**Screening of crystals that contain gallium: band gap and effective hole mass**

For each of 9 crystals that contain gallium, the band gap and effective hole mass given in the table were obtained from PBEsol calculations carried out with Quantum ESPRESSO 7.5.

| crystal | structure | band gap (eV) | hole mass (mₑ) |
|---|---|---|---|
| AlGa3P4 | Cm | 1.464 | 0.237 |
| AlGa7N8 | Cm | 2.126 | 0.526 |
| Ga2In3P5 | I-4m2 | 0.841 | 0.155 |
| ZrGa2PbO6 | R32 | 1.839 | 1.453 |
| Ga4As3P | Pmm2 | 0.721 | 0.119 |
| YAlGa2N4 | P3m1 | 1.893 | 0.851 |
| Al4Ga2As3P3 | Pm | 1.173 | 0.232 |
| Ga3BP4 | P-43m | 1.118 | 0.326 |
| Al2Ga3As5 | I-4m2 | 0.914 | 0.137 |

AlGa7N8 shows the largest band gap in the set, 2.126 eV, while the smallest band gap, 0.721 eV, is found for Ga4As3P. A positive relation between effective hole mass and band gap is apparent. Crystals whose effective hole mass is larger generally have a larger band gap, though not in every case.

ZrGa2PbO6 and AlGa7N8 go against this tendency. ZrGa2PbO6 has the larger effective hole mass of the two (1.453 mₑ against 0.526 mₑ). Yet its band gap is smaller: 1.839 eV against 2.126 eV. Taking separately the 5 crystals that contain phosphorus, one finds a mean band gap of 1.063 eV for them and of 1.693 eV for the rest.

Calculations of this kind do not establish whether all of these crystals can be made, and some of them exist only on paper.